The table lists net spin moment per atom and density for 8 crystals that contain silver, calculated with r2SCAN in VASP 6.6.1. The mean atomic mass is fixed by the formula and is not a result of the runs.

| crystal | structure | net moment per atom (μB) | mean atomic mass (u) | density (g/cm³) |
|---|---|---|---|---|
| Fe3Ni2AgPt6 | C2/m | 1.2 | 130.3 | 15.356 |
| Co2Ag | CdI2 type | 1.2 | 75.2 | 9.550 |
| FeAgPt2 | P4/mmm | 1.1 | 138.5 | 15.193 |
| VBeAg2Se4 | I-4 | 0.1 | 73.9 | 5.388 |
| CrAgS2 | R3m | 0.8 | 56.0 | 5.085 |
| Al6CoAg4Pt | P4/mmm | 0.1 | 70.6 | 7.795 |
| AlCoAgRu | F-43m | 0.5 | 73.7 | 8.721 |
| CoAg | NiAs type | 0.9 | 83.4 | 9.627 |

A higher density generally goes with a larger net spin moment per atom here, though not in every case. Compare Al6CoAg4Pt and CrAgS2. Al6CoAg4Pt has a higher density (7.795 g/cm³ vs 5.085 g/cm³), but its net spin moment per atom is smaller: 0.1 μB vs 0.8 μB.